The band gaps given here for 13 crystals of space group C2/c are results of LDA calculations run in SIESTA. Before these calculations, the structures were relaxed with PBE. The mean atomic mass column is derived from the formula, not from the calculations.

| crystal | band gap (eV) | mean atomic mass (u) |
|---|---|---|
| Li5GeP3 | 0.000 | 22 |
| Li5ZrP3 | 0.843 | 24 |
| FeSiO3 | 0.000 | 26 |
| Li2PdO2 | 0.000 | 30 |
| Li5HfP3 | 0.915 | 34 |
| Ga2Ge2O7 | 2.245 | 36 |
| Li2TaNbO6 | 3.720 | 38 |
| Ag3PO4 | 0.404 | 52 |
| YTaO4 | 3.912 | 56 |
| Ba2MnO3 | 0.501 | 63 |
| Zr2HfCN2 | 0.000 | 67 |
| Ni3Pt | 0.000 | 93 |
| TaNbW2 | 0.000 | 160 |

The band gap and the mean atomic mass appear unrelated across these crystals. Averaged over the 3 crystals that contain tantalum, the band gap is 2.544 eV. The remaining crystals average 0.491 eV.